PET-OMat-S calculations in UPET gave the maximum zone-centre phonon frequency without LO shift, bulk modulus and elastic constant C13 listed here for 17 crystals of two elements.

\begin{tabular}{lrrrr}
\hline
crystal & structure & max. phonon at Γ, no LO shift (cm⁻¹) & bulk modulus (GPa) & C13 (GPa) \\
\hline
SiGe2 & P3m1 & 390.3 & 66.74 & 25 \\
HfBe12 & I4/mmm & 800.5 & 121.21 & 41 \\
AuSn & NiAs type & 152.6 & 66.83 & 50 \\
Mn3Co4 & R-3m & 304.5 & 185.55 & 50 \\
Si5Sn & I-4m2 & 470.3 & 75.32 & 52 \\
Ge3C & R3m & 594.5 & 81.68 & 53 \\
Hf5Se4 & I4/m & 201.0 & 88.90 & 63 \\
CdO & wurtzite & 428.0 & 91.64 & 75 \\
MnCo7 & P4/mmm & 264.8 & 118.46 & 85 \\
Co3Rh & R-3m & 253.5 & 186.58 & 88 \\
FePd & R-3m & 237.2 & 158.33 & 98 \\
Ta3Al5 & P4/mmm & 322.9 & 140.36 & 99 \\
CoNi2 & P-3m1 & 270.0 & 194.42 & 99 \\
NbP & WC type & 364.3 & 183.85 & 123 \\
ZnPt & P4/mmm & 189.0 & 171.37 & 145 \\
Ta3Nb2 & I4/mmm & 183.9 & 179.06 & 155 \\
Nb2Mo3 & R-3m & 240.4 & 220.65 & 182 \\
\hline
\end{tabular}

On the whole, a higher bulk modulus went with a higher elastic constant C13 in this table. Against this tendency, Mn3Co4 had a higher bulk modulus than MnCo7 (185.55 GPa and 118.46 GPa) but a lower elastic constant C13 (50 GPa and 85 GPa). A further case was recorded for HfBe12 and Ge3C. Of the two, HfBe12 had the higher bulk modulus, at 121.21 GPa against 81.68 GPa. Its elastic constant C13, however, was lower: 41 GPa for HfBe12 against 53 GPa for Ge3C. Averaged over the 3 crystals that contain niobium, the bulk modulus was 194.52 GPa. For the rest it was 124.81 GPa. Although Mn3Co4 and NbP were close in bulk modulus (185.55 GPa, 183.85 GPa), their elastic constant C13 was not: 50 GPa for Mn3Co4, 123 GPa for NbP.